The Young's modulus, Debye temperature and elastic constant C13 of 9 crystals of space group P4/mmm that contain gold were obtained from EAM calculations performed with LAMMPS and are collected in the table.

```
crystal	Young's modulus (GPa)	elastic Debye temperature (K)	C13 (GPa)
FeAuPt2	179.6	258.86	220
FeAuPd6	134.4	269.59	170
FeNiAu2	110.4	227.67	136
AuPd	105.7	206.67	163
Ag6AuPd	96.5	227.07	100
AgAu	95.5	198.60	120
CuAu	92.2	206.32	116
Ag3Au	88.2	207.69	97
Cu2AgAu	78.7	208.73	123
```

The elastic constant C13 and the Young's modulus are found to rise together in most cases. Not every pair fits. For Cu2AgAu the elastic constant C13 is 123 GPa and the Young's modulus is 78.7 GPa. For Ag6AuPd they are 100 GPa and 96.5 GPa. The Young's modulus of Cu2AgAu is lower, although its elastic constant C13 is higher. The highest elastic constant C13 in the table is found for FeAuPt2 (220 GPa), and the lowest for Ag3Au (97 GPa).